### Sheets that contain thallium: minimum direct gap and electron affinity

This covers 9 sheets that contain thallium. For each one the table gives minimum direct gap and electron affinity, calculated with rev-vdW-DF2 in Quantum ESPRESSO.

```
crystal,form,minimum direct gap (eV),electron affinity (eV)
TlAuI4,2 layers,0.407,5.7
Ti2Tl2AsPSe10,single layer,1.054,4.9
AlTlBr4,2 layers,3.019,4.1
Tl2O,single layer,1.004,4.0
Al2InTlBr8,single layer,2.378,3.9
Tl4O3,single layer,1.271,3.7
TlI,2 layers,2.342,3.0
TlF,3 layers,3.145,2.7
TlGeF3,single layer,4.373,2.1
```

Of all these crystals, TlAuI4 has the largest electron affinity and TlGeF3 the smallest. The values are 5.7 eV and 2.1 eV. There is a rough inverse trend. A larger electron affinity mostly comes with a smaller minimum direct gap. The trend breaks for AlTlBr4 and Tl4O3. Their electron affinities are 4.1 eV and 3.7 eV, their minimum direct gaps 3.019 eV and 1.271 eV. So AlTlBr4 has the larger electron affinity but a larger minimum direct gap.